## Results for crystals of space group I-4m2 that contain tellurium: formation energy, lattice parameter a and density

Here we summarize LDA calculations in SIESTA of the formation energy, lattice parameter a and density for 8 crystals of space group I-4m2 that contain tellurium. Only the mean atomic mass is not a calculated result. It is obtained from the chemical formula.

```
crystal    mean atomic mass (u)  formation energy (eV/atom)  a (Å)  density (g/cm³)
Zn5TeSe4                  77.04                       -0.49   4.01              5.7
Hg5Te3Se2                154.37                       -0.12   4.52              8.0
Sc2GeTe4                  96.13                       -0.84   5.80              5.8
ScInGeTe4                106.12                       -0.46   5.83              6.1
InGeBiTe4                129.55                       -0.06   6.05              7.0
GeBiSbTe4                130.54                        0.00   6.08              6.8
SnBiSbTe4                137.12                       -0.06   6.18              6.8
PbBiSbTe4                149.76                       -0.07   6.22              7.2
```

Of all the crystals listed, Hg5Te3Se2 has the highest density (8.0 g/cm³) and Zn5TeSe4 the lowest (5.7 g/cm³). As a rule, the density is higher where the mean atomic mass is higher, with some exceptions. Compare SnBiSbTe4 and InGeBiTe4. The mean atomic mass is higher for SnBiSbTe4 (137.12 u against 129.55 u), but the density of SnBiSbTe4 is lower (6.8 g/cm³ against 7.0 g/cm³), contrary to the trend. Although SnBiSbTe4 has heavier atoms than InGeBiTe4, its density is lower. This is because its volume per atom is larger, 33.455 Å³ compared with 30.660 Å³.

Volumes from LDA tend to come out a little smaller than measured ones, which makes the densities a little too high.